For 14 films with (110) faces that contain chlorine, the table gives the electron affinity, minimum direct gap and surface energy as calculated with r2SCAN in VASP 6.6.1.

<table>
<tr><th>crystal</th><th>crystal structure</th><th>film</th><th>electron affinity (eV)</th><th>minimum direct gap (eV)</th><th>surface energy (J/m²)</th></tr>
<tr><td>ThCl4(110)</td><td>I4_1/amd</td><td>9.0 Å</td><td>4.4</td><td>4.1</td><td>0.3</td></tr>
<tr><td>Cs2SnCl6(110)</td><td>Fm-3m</td><td>11.0 Å</td><td>4.2</td><td>3.2</td><td>0.1</td></tr>
<tr><td>CuCl(110)</td><td>zinc blende</td><td>5.6 Å</td><td>3.7</td><td>2.0</td><td>0.0</td></tr>
<tr><td>Cs2NaInCl6(110)</td><td>Fm-3m</td><td>14.8 Å</td><td>3.7</td><td>3.5</td><td>0.2</td></tr>
<tr><td>SrCaPCl(110)</td><td>P4/mmm</td><td>12.1 Å</td><td>2.4</td><td>1.0</td><td>0.3</td></tr>
<tr><td>CaBrCl(110)</td><td>P2/m</td><td>14.2 Å</td><td>2.1</td><td>5.2</td><td>0.3</td></tr>
<tr><td>CsTlICl(110)</td><td>P4mm</td><td>10.3 Å</td><td>1.9</td><td>3.3</td><td>0.1</td></tr>
<tr><td>Na3BrCl2(110)</td><td>I4/mmm</td><td>5.7 Å</td><td>1.4</td><td>5.7</td><td>0.2</td></tr>
<tr><td>Rb2ICl(110)</td><td>P4/mmm</td><td>8.8 Å</td><td>1.2</td><td>4.3</td><td>0.1</td></tr>
<tr><td>SrCl2(110)</td><td>fluorite</td><td>17.1 Å</td><td>1.1</td><td>5.3</td><td>0.3</td></tr>
<tr><td>LiCl(110)</td><td>rock salt</td><td>14.3 Å</td><td>1.1</td><td>6.0</td><td>0.4</td></tr>
<tr><td>KCl(110)</td><td>rock salt</td><td>11.0 Å</td><td>0.9</td><td>5.1</td><td>0.3</td></tr>
<tr><td>Li2ClF(110)</td><td>P4/mmm</td><td>21.2 Å</td><td>0.7</td><td>7.2</td><td>-0.3</td></tr>
<tr><td>CsCl(110)</td><td>CsCl type</td><td>11.2 Å</td><td>0.5</td><td>5.1</td><td>0.2</td></tr>
</table>

Of all entries, ThCl4(110) has the largest electron affinity and CsCl(110) the smallest electron affinity, with 4.4 eV and 0.5 eV. Where the electron affinity is larger, the minimum direct gap is mostly smaller. Against this tendency, ThCl4(110) has a larger electron affinity than SrCaPCl(110) (4.4 eV and 2.4 eV) and still a larger minimum direct gap (4.1 eV and 1.0 eV).